### Crystals that contain platinum: calculated net spin moments per atom

Listed below are 11 crystals that contain platinum together with their net spin moments per atom, as calculated with revPBE in SIESTA 5.4.2. These calculations start from structures previously relaxed with PBE. The mean atomic mass is included for reference. It comes from the formula, not from the calculations.

```
crystal             net moment per atom (μB)  mean atomic mass (u)
NiAuPdPt (Cm)                           0.29                 139.3
Ni3Au2Pd2Pt (Fmm2)                      0.32                 122.2
Co3PtSiGe (Pm)                          0.34                  78.8
FePt9 (P-6m2)                           0.38                 181.2
Co3Cu2Pt3 (R3m)                         0.77                 111.1
Co2Ni8PdPt (Pm)                         0.81                  74.1
FeNi6Pt (Fm-3m)                         0.89                  75.4
MnNi6Pt (P4/mmm)                        0.94                  75.3
Co3Ni2Pt3 (R3m)                         0.96                 109.9
Fe2Ni8PdPt (Pm)                         0.97                  73.6
Fe2Co3Ni2Pt (R3m)                       1.53                  75.1
```

Crystals with a higher mean atomic mass mostly show a smaller net spin moment per atom, even if a few do not follow this pattern. One exception is Co3Ni2Pt3: its mean atomic mass of 109.9 u is higher than that of Co2Ni8PdPt (74.1 u), but its net spin moment per atom, 0.96 μB, is larger than the 0.81 μB of Co2Ni8PdPt.